# Data set on crystals with the cubic perovskite structure that contain fluorine, with elastic constant C12, lattice parameter a and longitudinal speed of sound

For 6 crystals with the cubic perovskite structure that contain fluorine, elastic constant C12, lattice parameter a and longitudinal speed of sound were calculated with r2SCAN in the unnamed code and are given in the table.

\begin{tabular}{lrrr}
\hline
crystal & C12 (GPa) & a (Å) & longitudinal speed of sound (km/s) \\
\hline
KZnF3 & 54.70 & 4.0464 & 5.835 \\
KPdF3 & 54.11 & 4.2373 & 4.961 \\
KNiF3 & 49.28 & 4.0084 & 6.139 \\
RbCdF3 & 36.21 & 4.4154 & 4.532 \\
KCdF3 & 34.18 & 4.3857 & 4.882 \\
CsSnF3 & 27.88 & 4.7328 & 3.854 \\
\hline
\end{tabular}

Sorted by lattice parameter a, the crystals stood in exactly the reverse order to that by longitudinal speed of sound, without exception. In longitudinal speed of sound, the table spanned 3.854 km/s (CsSnF3) to 6.139 km/s (KNiF3).